The following table brings together 7 crystals of three elements, with minimum direct gap, density and volume per atom for each, as calculated with PBE in the program SIESTA 5.4.2.

```
crystal   structure  minimum direct gap (eV)  density (g/cm³)  volume per atom (Å³)
YH2F         P4/mmm                     2.59            2.307                 19.78
ZnCdTe2      Pmc2_1                     0.99            5.556                 32.35
Li2SnN2       P-3m1                     1.68            5.021                 10.62
Bi2SO2       I4/mmm                     1.46            8.581                 18.66
Cd3HgS4          Cm                     0.79            5.224                 26.46
KAuF4        I4/mcm                     2.11            4.797                 18.00
CdPb2Te3      P-3m1                     0.89            7.524                 33.46
```

The minimum direct gap and the density tend to pull in opposite directions: where the minimum direct gap is larger, the density is usually lower. Bi2SO2 and Cd3HgS4 go against the tendency: Bi2SO2 has the larger minimum direct gap of the two (1.46 eV against 0.79 eV), while its density is higher (8.581 g/cm³ against 5.224 g/cm³). The highest density in the table belongs to Bi2SO2, at 8.581 g/cm³, while YH2F sits at the other end with 2.307 g/cm³.